## Point defects in crystals that contain molybdenum: calculated change in volume per atom and density of states near the Fermi level

This table lists 12 point defects in crystals that contain molybdenum together with their change in volume per atom and density of states near the Fermi level, each computed with optB88-vdW as implemented in CP2K.

```
crystal     crystal structure                                                              defect  change in volume (%)  DOS within 0.4 eV of the Fermi level (states/eV per atom)
W3MoTe4Se4                 Pm                                                              25% Br                 -2.90                                                      0.283
ReWMo2S8                 Pmm2                                                             12.5% P                 -2.15                                                      0.433
ReWMo2Se8                Imm2                                                             6.25% P                 -1.93                                                      0.273
NbMoS4                  P-6m2  Re-doped, +3% biaxial strain in the (0001) plane, cell of 24 atoms                 -0.83                                                      0.463
Mo                        bcc                                                             12.5% W                  0.06                                                      0.615
Ta2WMoSi8                Cmm2                                                              25% Nb                  0.08                                                      0.254
TaMoS4                  P-6m2                                          As-doped, cell of 24 atoms                  0.54                                                      0.528
TiMoSe4                 P-6m2                                          Ta-doped, cell of 24 atoms                  1.00                                                      0.443
TaMo2C3                 P-6m2                                                             4.17% S                  1.53                                                      0.368
NbW2MoS8                P-6m2                                                            3.12% Sb                  1.76                                                      0.181
NbMoSe4                 P-6m2                                                              25% Sb                  3.62                                                      0.805
TaWMo2Si8                Pmmm                                                            12.5% In                  6.11                                                      0.325
```

The change in volume per atom and the density of states near the Fermi level do not appear to be related in any systematic way here. Of the crystals considered, TaWMo2Si8 with 12.5% In has the largest change in volume per atom, at 6.11 %, whereas W3MoTe4Se4 with 25% Br has the smallest, at -2.90 %.